### Defect formation energy, outward shift of the neighbours and maximum shift of a host atom of germanium vacancies

The table lists the defect formation energy, outward shift of the neighbours and maximum shift of a host atom of 12 germanium vacancies. All values were calculated with MACE-MPA-0 in MACE.

<table>
<tr><th>crystal</th><th>crystal structure</th><th>defect</th><th>defect formation energy (eV)</th><th>mean outward shift of neighbours (Å)</th><th>max. shift of a host atom (Å)</th></tr>
<tr><td>Si9Ge</td><td>I-4m2</td><td>Ge vacancy, cell of 49 atoms</td><td>2.47</td><td>-0.32</td><td>0.33</td></tr>
<tr><td>CdCu2GeSe4</td><td>I-42m</td><td>Ge vacancy, cell of 31 atoms</td><td>2.26</td><td>-0.16</td><td>0.29</td></tr>
<tr><td>SiGe2</td><td>P3m1</td><td>Ge vacancy (site 6 of 8), cell of 35 atoms</td><td>1.69</td><td>-0.36</td><td>0.36</td></tr>
<tr><td>SiGe7</td><td>Pmm2</td><td>Ge vacancy (site 5 of 5), cell of 31 atoms</td><td>2.24</td><td>-0.30</td><td>0.41</td></tr>
<tr><td>Pt2SiGe</td><td>Pmc2_1</td><td>Ge vacancy, cell of 31 atoms</td><td>0.89</td><td>-0.06</td><td>0.16</td></tr>
<tr><td>Sr2Al2GaGe</td><td>Pmm2</td><td>Ge vacancy, cell of 23 atoms</td><td>2.24</td><td>-0.14</td><td>0.16</td></tr>
<tr><td>W2Si3Ge</td><td>Amm2</td><td>Ge vacancy, cell of 35 atoms</td><td>1.24</td><td>-0.03</td><td>0.13</td></tr>
<tr><td>SiGe5</td><td>P6_3mc</td><td>Ge vacancy (site 2 of 5), cell of 35 atoms</td><td>2.09</td><td>-0.32</td><td>0.33</td></tr>
<tr><td>V6GaGe</td><td>Pm-3</td><td>Ge vacancy, cell of 31 atoms</td><td>4.07</td><td>-0.04</td><td>0.05</td></tr>
<tr><td>Ge</td><td>diamond</td><td>Ge vacancy, cell of 31 atoms</td><td>1.77</td><td>-0.35</td><td>0.35</td></tr>
<tr><td>MgGeO3</td><td>R32</td><td>Ge vacancy, cell of 39 atoms</td><td>9.71</td><td>0.20</td><td>0.23</td></tr>
<tr><td>SiGe</td><td>Cm</td><td>Ge vacancy (site 2 of 6), cell of 35 atoms</td><td>2.60</td><td>-0.25</td><td>0.30</td></tr>
</table>

As a rule, a larger maximum shift of a host atom goes with a smaller outward shift of the neighbours in this table. Compare the Ge vacancy in SiGe7 with the Ge vacancy in Ge. The Ge vacancy in SiGe7 has a maximum shift of a host atom of 0.41 Å, the Ge vacancy in Ge one of 0.35 Å. Still, the Ge vacancy in SiGe7 has a larger outward shift of the neighbours, with -0.30 Å against -0.35 Å. The largest maximum shift of a host atom in the table belongs to the Ge vacancy in SiGe7, at 0.41 Å. The smallest belongs to the Ge vacancy in V6GaGe, at 0.05 Å. Defects are treated as neutral. The reference for exchanged atoms is the pure elements.